The table below lists minimum direct gap and effective hole mass for 7 crystals of space group P3m1 that contain sulfur, all calculated with PBEsol in VASP. These results don't settle whether each crystal can be made. Some of them exist only on paper.

| crystal | minimum direct gap (eV) | hole mass (mₑ) |
|---|---|---|
| ZnCd5Se4S2 | 0.581 | 0.233 |
| ZnCd2HgS4 | 0.579 | 0.242 |
| Mg4Te2SeS | 1.661 | 0.500 |
| Pb2SeS | 1.060 | 0.258 |
| Zn3Be3Se5S | 2.032 | 0.399 |
| Zn2Pb2Te2SeS | 1.273 | 0.489 |
| MgCd7Se2S6 | 0.758 | 0.344 |

Of all crystals in the table, Zn3Be3Se5S has the largest minimum direct gap (2.032 eV) and ZnCd2HgS4 the smallest minimum direct gap (0.579 eV). Effective hole mass and minimum direct gap tend to go up together here: where the effective hole mass is larger, the minimum direct gap is mostly larger as well. ZnCd2HgS4 and ZnCd5Se4S2 don't fit this. The effective hole mass of ZnCd2HgS4 is larger (0.242 mₑ vs. 0.233 mₑ), but its minimum direct gap of 0.579 eV is smaller than the 0.581 eV of ZnCd5Se4S2. The 3 crystals that contain cadmium have a mean minimum direct gap of 0.639 eV. For the others the mean is 1.506 eV.